Calculated minimum direct gap and ionisation energy of 9 films with (100) faces (HSE06@PBE, GPAW 26.7.0). Structures were relaxed beforehand with PBE.

```json
[
  {"crystal": "GaIn2N3(100)", "crystal structure": "Cmc2_1", "film": "5.2 Å", "minimum direct gap (eV)": 1.10, "ionisation energy (eV)": 5.7},
  {"crystal": "AlGa2SbAs2(100)", "crystal structure": "Imm2", "film": "4.2 Å", "minimum direct gap (eV)": 1.66, "ionisation energy (eV)": 5.4},
  {"crystal": "AlIn2AsP2(100)", "crystal structure": "Imm2", "film": "8.3 Å", "minimum direct gap (eV)": 2.11, "ionisation energy (eV)": 5.7},
  {"crystal": "GaIn2P3(100)", "crystal structure": "I-4m2", "film": "4.1 Å", "minimum direct gap (eV)": 2.24, "ionisation energy (eV)": 5.8},
  {"crystal": "AlGa2P3(100)", "crystal structure": "Imm2", "film": "11.7 Å", "minimum direct gap (eV)": 2.25, "ionisation energy (eV)": 5.9},
  {"crystal": "Al4N3F3(100)", "crystal structure": "C2", "film": "8.2 Å", "minimum direct gap (eV)": 3.76, "ionisation energy (eV)": 5.9},
  {"crystal": "LiGeBO4(100)", "crystal structure": "I-4", "film": "11.4 Å", "minimum direct gap (eV)": 5.26, "ionisation energy (eV)": 8.6},
  {"crystal": "HfO2(100)", "crystal structure": "P4_2/nmc", "film": "10.8 Å", "minimum direct gap (eV)": 5.54, "ionisation energy (eV)": 7.1},
  {"crystal": "SiO2(100)", "crystal structure": "–", "film": "13 Å, O at the surface", "minimum direct gap (eV)": 6.53, "ionisation energy (eV)": 9.9}
]
```

On the whole, the minimum direct gap is larger where the ionisation energy is higher. The trend does not hold for GaIn2N3(100) and AlGa2SbAs2(100). GaIn2N3(100) has the higher ionisation energy, 5.7 eV against 5.4 eV, but its minimum direct gap is smaller, 1.10 eV against 1.66 eV. Averaged over the 3 crystals that contain oxygen, the minimum direct gap is 5.78 eV. Over the others it is 2.19 eV.